Consider the 7 sheets that contain lithium in the table below, whose mean nearest-neighbour distance and band gap have been obtained from PBE calculations run in Quantum ESPRESSO.

```
crystal  mean nearest-neighbour distance (Å)  band gap (eV)
LiAlCl4                                2.356          4.575
LiInCl4                                2.540          3.426
LiGaCl4                                2.399          3.317
LiAlBr4                                2.538          3.191
LiAlI4                                 2.794          1.677
LiF2                                   1.990          0.000
LiGaSeS                                2.458          0.000
```

The 3 crystals that contain chlorine have a mean band gap of 3.773 eV, while the others average 1.217 eV. No clear connection between the mean nearest-neighbour distance and the band gap can be read from these values.